For 12 films that contain iodine, I calculated the surface energy and band gap with r2SCAN in VASP 6.6.1, and the results are in the table below.

```
crystal,crystal structure,film,surface energy (J/m²),band gap (eV)
Cs2PdI6(100),I4/mmm,18.5 Å,0.129,0.700
Rb2SiI5Br(100),I4mm,11.8 Å,0.095,0.727
Cu2HgI4(101),I-42m,10.8 Å,0.110,1.244
SrBiIO2(100),Cmcm,8.8 Å,0.925,1.356
BiSI(010),Pnma,6.3 Å,0.389,1.776
Cd2PI(11-20),P3m1,6.5 Å,0.295,1.794
CsICl2(10-10),R-3m,7.2 Å,0.119,2.511
NaIO4(001),I4_1/a,5.9 Å,0.248,3.132
KIO3(11-20),R3m,12.3 Å,0.178,3.476
Cs2IBr(110),P4/mmm,6.2 Å,0.142,4.411
CsI(001),rock salt,7.8 Å,0.081,4.604
RbKIBr(110),P4/mmm,13.8 Å,0.112,4.729
```

I can't see any clear relation between the band gap and the surface energy in this table. The 3 crystals that contain oxygen have a mean surface energy of 0.450 J/m², and the others one of 0.164 J/m².